# A comparison of outward shift of the neighbours, defect formation energy and maximum shift of a host atom among oxygen vacancies

The entries of the following table give the outward shift of the neighbours, defect formation energy and maximum shift of a host atom of 9 oxygen vacancies, as computed with SevenNet-l3i5+D3(BJ) in SevenNet 0.13.0.

| crystal | crystal structure | defect | mean outward shift of neighbours (Å) | defect formation energy (eV) | max. shift of a host atom (Å) |
|---|---|---|---|---|---|
| ZrHf2TiO8 | Pm | O vacancy (next to 1 Ti), cell of 23 atoms | 0.16 | 6.00 | 0.28 |
| In2Si2O7 | C2/m | O vacancy (site 1 of 3), cell of 32 atoms | 0.02 | 5.18 | 0.63 |
| ScInO3 | P6_3/mmc | O vacancy (4-fold site), cell of 29 atoms | -0.01 | 4.92 | 0.21 |
| LaLuY2O6 | Pm | O vacancy (next to 2 La and 2 Y), cell of 29 atoms | -0.02 | 7.00 | 0.14 |
| LaTaO4 | P2_1/c | O vacancy (site 4 of 4), cell of 23 atoms | -0.03 | 6.48 | 0.23 |
| MgO | P4_2/mnm | O vacancy, cell of 31 atoms | -0.04 | 1.08 | 0.10 |
| Zn3AlGaO6 | R3m | O vacancy (site 6 of 6), cell of 32 atoms | -0.07 | 4.93 | 0.56 |
| GeSn3O8 | Pmmm | O vacancy (site 4 of 4), cell of 23 atoms | -0.11 | 4.35 | 0.19 |
| ZrSiO4 | Imm2 | O vacancy (site 2 of 4), cell of 35 atoms | -0.33 | 5.34 | 0.33 |

At 0.63 Å, the maximum shift of a host atom of the O vacancy in In2Si2O7 is largest among these crystals, and at 0.10 Å, that of the O vacancy in MgO is smallest. The defect formation energy and the maximum shift of a host atom do not appear to be related in any consistent way for these crystals. Although the defect formation energy of the O vacancy in ScInO3 (4.92 eV) is close to that of the O vacancy in Zn3AlGaO6 (4.93 eV), the maximum shift of a host atom is 0.21 Å for the one and 0.56 Å for the other.